## Debye temperature, Young's modulus and elastic constant C12 for a set of crystals of space group Pm-3m

The table below gives the Debye temperature, Young's modulus and elastic constant C12 of 14 crystals of space group Pm-3m. All values were calculated with PBEsol in VASP.

| crystal | elastic Debye temperature (K) | Young's modulus (GPa) | C12 (GPa) |
|---|---|---|---|
| Ta3AlC | 154.4 | 47 | 204 |
| Mg3BiH3 | 323.4 | 58 | 14 |
| Ca3ZnO4 | 624.9 | 197 | 68 |
| Ba3PN | 249.5 | 68 | 18 |
| MgNi3B | 431.4 | 141 | 77 |
| Sc3GaPb | 295.1 | 93 | 8 |
| Ca3ZnS4 | 429.6 | 99 | 28 |
| Hf3VN4 | 566.3 | 440 | 99 |
| Ca4Te3Se | 265.8 | 67 | 15 |
| TiCr3N4 | 813.1 | 397 | 126 |
| Ti4BN3 | 922.5 | 455 | 125 |
| Ti3InN | 321.6 | 95 | 154 |
| Ca3ZnSe4 | 312.5 | 81 | 23 |
| Lu3InP | 257.1 | 114 | 11 |

Of the crystals in the table, Ti4BN3 has the highest Debye temperature (922.5 K) and Ta3AlC the lowest (154.4 K). Crystals with a higher Young's modulus mostly have a higher Debye temperature as well. One exception is Lu3InP. Its Young's modulus is higher than that of Mg3BiH3 (114 GPa against 58 GPa), and still its Debye temperature, at 257.1 K, is lower than that of Mg3BiH3, at 323.4 K. Along Ca3ZnO4 624.9 K, Ca3ZnS4 429.6 K, Ca3ZnSe4 312.5 K, where only one element moves down its group, the Debye temperature falls step by step.